Calculated band gap, ionisation energy and electron affinity for films that contain tellurium

This page collects 8 films that contain tellurium together with their band gap, ionisation energy and electron affinity, which we calculated with RPBE using GPAW 26.7.0. The crystal structures used here had been relaxed beforehand with PBE.

```
crystal           crystal structure    film  band gap (eV)  ionisation energy (eV)  electron affinity (eV)
SnPbTe2(110)                 P4/mmm  16.2 Å          0.372                    4.06                    3.69
TeO3(100)                      Pnma   5.3 Å          0.662                    7.75                    7.09
Ge2Sn2Te3Se(010)                 Cm   8.6 Å          0.740                    4.40                    3.66
Ge3TeSeS(010)                    Cm   6.0 Å          0.859                    4.97                    4.11
AlCuTe2(110)                  I-42d  10.8 Å          0.988                    4.96                    3.97
Pb2TeSe(11-20)                 R-3m   9.0 Å          1.132                    4.52                    3.39
InCuTe2(11-20)                 P3m1   4.4 Å          1.171                    4.81                    3.64
MgCd2Te3(11-20)                P3m1   7.0 Å          1.855                    5.34                    3.48
```

The band gap ranges from 0.372 eV for SnPbTe2(110) up to 1.855 eV for MgCd2Te3(11-20). Sorting the table by band gap shows the electron affinity mostly falling, so crystals with a larger band gap usually have a smaller electron affinity. The tendency does not hold for Ge3TeSeS(010) and SnPbTe2(110). Although the band gap of Ge3TeSeS(010) is larger (0.859 eV against 0.372 eV), its electron affinity is larger than that of SnPbTe2(110) (4.11 eV against 3.69 eV).